## Results for crystals that contain tungsten: formation energy and mean nearest-neighbour distance

The following values are calculated, not measured: formation energy and mean nearest-neighbour distance for 19 crystals that contain tungsten, obtained with PET-OMat-S in UPET 0.3.1.

| crystal | structure | formation energy (eV/atom) | mean nearest-neighbour distance (Å) |
|---|---|---|---|
| AgW | CsCl type | 1.178 | 2.784 |
| AgW3 | P2/m | 0.468 | 2.701 |
| RuW3 | Cu3Au type | 0.251 | 2.812 |
| Ni2WMo2 | C2/m | 0.083 | 2.605 |
| WMo8 | I4/mmm | −0.003 | 2.738 |
| W4Mo | R-3m | −0.008 | 2.754 |
| Nb2W | P-3m1 | −0.015 | 2.826 |
| NbCo6W | P4/mmm | −0.108 | 2.532 |
| NbWC2 | R-3m | −0.139 | 2.206 |
| TaReW2 | F-43m | −0.150 | 2.766 |
| Ir3Ru3W2 | P-6m2 | −0.284 | 2.710 |
| CrWN2 | P3m1 | −0.430 | 2.089 |
| ThWB4 | Cmmm | −0.539 | 2.063 |
| TiVW2N2 | C222_1 | −0.599 | 2.038 |
| HfV2WN2 | P4mm | −0.754 | 2.120 |
| Ta3WMo2N6 | P3 | −0.798 | 2.058 |
| HfWN2 | P-3m1 | −0.804 | 2.231 |
| Ba2CuWSe6 | I4/m | −0.845 | 2.680 |
| HfAl2WN4 | P3m1 | −0.852 | 2.095 |

The formation energy ranges from −0.852 eV/atom for HfAl2WN4 to 1.178 eV/atom for AgW. The formation energy and the mean nearest-neighbour distance broadly rise together. Crystals with a higher formation energy mostly also have a larger mean nearest-neighbour distance. This does not hold for Ni2WMo2 and TaReW2. Although the formation energy of Ni2WMo2 is higher (0.083 eV/atom compared with −0.150 eV/atom), its mean nearest-neighbour distance is smaller (2.605 Å compared with 2.766 Å). A comparison of CrWN2 with Ba2CuWSe6 also runs against the trend. With −0.430 eV/atom against −0.845 eV/atom, CrWN2 has the higher formation energy, but its mean nearest-neighbour distance of 2.089 Å is smaller than that of Ba2CuWSe6, which is 2.680 Å. Although the formation energy is almost identical for Ba2CuWSe6 (−0.845 eV/atom) and HfAl2WN4 (−0.852 eV/atom), the mean nearest-neighbour distance differs markedly: 2.680 Å against 2.095 Å.